Table of change in volume per atom, distance to the site's neighbours, gap between filled and empty levels and maximum atomic spin moment: vanadium-doped crystals that contain oxygen

Listed below are 13 vanadium-doped crystals that contain oxygen together with their change in volume per atom, distance to the site's neighbours, gap between filled and empty levels and maximum atomic spin moment. The values come from PBEsol calculations performed in the unnamed plane-wave code.

```
crystal    crystal structure                     defect  change in volume (%)  mean distance to neighbours (Å)  gap between filled and empty levels (eV)  max. spin moment of an atom (μB)
SiO2                  P3_221  V-doped, cell of 27 atoms                 3.654                             1.77                                      0.12                             0.749
ZrTiPb2O6               P4mm  V-doped, cell of 40 atoms                −0.455                             1.68                                      0.44                             0.608
MgMoO4                  C2/m  V-doped, cell of 24 atoms                −1.168                             1.72                                      0.05                             0.325
CaMoO4                I4_1/a  V-doped, cell of 48 atoms                −0.446                             1.72                                      0.00                             0.148
PbTiO3                  P4mm  V-doped, cell of 40 atoms                 0.333                             1.89                                      0.35                             0.630
Ba2ZrO4               I4/mmm  V-doped, cell of 35 atoms                −2.410                             1.96                                      0.37                             0.754
GeSn3O8                 C2/m  V-doped, cell of 48 atoms                −1.247                             1.94                                      0.00                             0.720
MgCdSn2O6                 R3  V-doped, cell of 40 atoms                −1.471                             1.96                                      0.00                             0.666
La2Ti2O7               Fd-3m  V-doped, cell of 44 atoms                −0.322                             1.96                                      0.00                             0.761
MgO                rock salt  V-doped, cell of 54 atoms                 0.151                             2.13                                      0.86                             2.281
HfO2                P4_2/nmc  V-doped, cell of 48 atoms                −0.009                             1.83                                      0.13                             0.780
Ba2SnO4               I4/mmm  V-doped, cell of 35 atoms                −1.845                             1.96                                      0.37                             0.799
HfSiO4              I4_1/amd  V-doped, cell of 48 atoms                 1.164                             1.75                                      0.00                             0.712
```

Taken as a whole, the entries with a larger distance to the site's neighbours also show a larger maximum atomic spin moment in most cases. The trend does not hold for V-doped MgCdSn2O6 and V-doped HfO2. Although the distance to the site's neighbours of V-doped MgCdSn2O6 is larger (1.96 Å compared with 1.83 Å), its maximum atomic spin moment of 0.666 μB is smaller than the 0.780 μB of V-doped HfO2.